Band gaps of crystals of space group P3m1

We calculated the band gaps of 11 crystals of space group P3m1 with GLLB-SC, using GPAW. The table collects the results. The crystal structures were relaxed beforehand with r2SCAN+D3(BJ), a different method from the one used here. Unlike the other columns, the mean atomic mass is taken from the formula alone.

| crystal | band gap (eV) | mean atomic mass (u) |
|---|---|---|
| PbI2 | 3.8 | 153.7 |
| W2TeSeS2 | 1.0 | 106.4 |
| Ga2TeSe | 1.0 | 86.5 |
| Mo4Se7S | 0.9 | 80.7 |
| Mo2Se3S | 1.1 | 76.8 |
| ZrHf2SeS5 | 1.3 | 76.4 |
| ZrSnSe2S2 | 1.4 | 72.0 |
| Ga6In2Se5S3 | 1.5 | 71.2 |
| Mo2TeS3 | 0.4 | 69.3 |
| MoSeS | 0.6 | 69.0 |
| Ga8Se5S3 | 2.1 | 65.6 |

In this table the band gap and the mean atomic mass show no clear relation. Mean band gap: 0.8 eV for the 4 crystals that contain molybdenum, 1.7 eV for all others.

Not all of these crystals are necessarily makeable, and the calculations do not show which are. Some exist only on paper.